## Crystals of space group P-3m1 that contain cobalt: minimum optical phonon frequency and maximum zone-centre phonon frequency without LO shift

Calculations with MACE-MPA-0, performed in MACE, provide the minimum optical phonon frequency and maximum zone-centre phonon frequency without LO shift of 12 crystals of space group P-3m1 that contain cobalt, which are shown in the table. Unlike the other columns, the mean atomic mass is not calculated but is fixed by the chemical formula.

| crystal | min. optical phonon at Γ (cm⁻¹) | mean atomic mass (u) | max. phonon at Γ, no LO shift (cm⁻¹) |
|---|---|---|---|
| CoPt2Si6 | 20.5 | 68.6 | 355 |
| Al3Co2 | 176.8 | 39.8 | 346 |
| Al2Co | 157.0 | 37.6 | 300 |
| Fe3Co6Si2Ge | 87.4 | 54.2 | 296 |
| Fe3Co4Ni2Si3 | 73.6 | 50.4 | 288 |
| CoNiS2 | 11.5 | 45.4 | 267 |
| Fe3Co2Pt | 118.7 | 80.1 | 255 |
| Fe3Co2Pd | 126.2 | 65.3 | 254 |
| Fe3Co2Ni | 129.9 | 57.3 | 233 |
| CoNiTe4 | 22.9 | 104.7 | 212 |
| CoCu2Pd3Sn6 | 43.5 | 101.5 | 211 |
| CoNiSn2 | 138.7 | 88.8 | 207 |

As a rule, though not without exceptions, the crystals whose maximum zone-centre phonon frequency without LO shift is higher are those whose mean atomic mass is lower. A case that does not fit is that of CoPt2Si6 and CoNiS2. The maximum zone-centre phonon frequency without LO shift is 355 cm⁻¹ for CoPt2Si6 and 267 cm⁻¹ for CoNiS2, and the mean atomic mass is 68.6 u and 45.4 u, so the crystal with the higher maximum zone-centre phonon frequency without LO shift here has the higher mean atomic mass.